# Calculated volume per atom and formation energy for crystals of space group P4mm that contain oxygen

For 11 crystals of space group P4mm that contain oxygen, I calculated the volume per atom and formation energy with LDA in CP2K 2026.2, and the results are in the table below. Only the mean atomic mass is not a result of the calculations, since it follows from the formula.

| crystal | volume per atom (Å³) | formation energy (eV/atom) | mean atomic mass (u) |
|---|---|---|---|
| Mg3ZnO4 | 14.5 | -2.04 | 25.3 |
| CoPO3 | 9.6 | -0.84 | 27.6 |
| ScNiO3 | 10.0 | -2.15 | 30.3 |
| AlCuO2 | 10.1 | -1.54 | 30.6 |
| ZnCuO2 | 11.1 | -0.89 | 40.2 |
| CaZnSnO3 | 14.8 | -1.82 | 45.4 |
| InCuO2 | 11.5 | -0.91 | 52.6 |
| GeSnO2 | 14.9 | -1.31 | 55.8 |
| ZnSn5O6 | 16.6 | -1.34 | 62.9 |
| CdSnO2 | 16.2 | -1.06 | 65.8 |
| CdSn5O6 | 16.6 | -1.26 | 66.8 |

- There is a tendency for a larger volume per atom to come with a higher mean atomic mass.
- Mg3ZnO4 doesn't follow this. Its volume per atom is larger than that of AlCuO2 (14.5 Å³ against 10.1 Å³), yet its mean atomic mass, 25.3 u, is lower than the 30.6 u of AlCuO2.
- Averaged over the 5 crystals that contain tin, the volume per atom comes to 15.8 Å³. For the rest it is 11.1 Å³.